**Results for crystals of the CdI2 type: volume per atom, lattice parameter c and Fermi velocity**

The table below holds the volume per atom, lattice parameter c and Fermi velocity of 10 crystals of the CdI2 type, obtained from PBE+D3(BJ) calculations performed in VASP 6.6.1.

| crystal | volume per atom (Å³) | c (Å) | mean Fermi velocity (×10⁵ m/s) |
|---|---|---|---|
| VO2 | 10.8 | 4.53 | 1.4 |
| PdS2 | 16.5 | 4.49 | 4.2 |
| NaS2 | 18.7 | 5.75 | 3.6 |
| TiCl2 | 18.9 | 6.24 | 2.8 |
| MoSe2 | 19.5 | 6.35 | 3.8 |
| ZnSe2 | 19.6 | 4.73 | 6.7 |
| TiSe2 | 20.5 | 5.86 | 4.2 |
| NbSe2 | 20.7 | 6.10 | 5.2 |
| PdTe2 | 23.8 | 5.04 | 6.8 |
| TaTe2 | 25.6 | 6.67 | 5.5 |

The volume per atom spans from 10.8 Å³ for VO2 to 25.6 Å³ for TaTe2. Crystals with a higher Fermi velocity tend to have a larger volume per atom as well. Compared with TiCl2, PdS2 has a higher Fermi velocity, 4.2 ×10⁵ m/s against 2.8 ×10⁵ m/s, and nevertheless a smaller volume per atom, 16.5 Å³ against 18.9 Å³. ZnSe2 and NbSe2 break the trend as well: the Fermi velocity of ZnSe2 is higher (6.7 ×10⁵ m/s against 5.2 ×10⁵ m/s), while its volume per atom is smaller (19.6 Å³ against 20.7 Å³).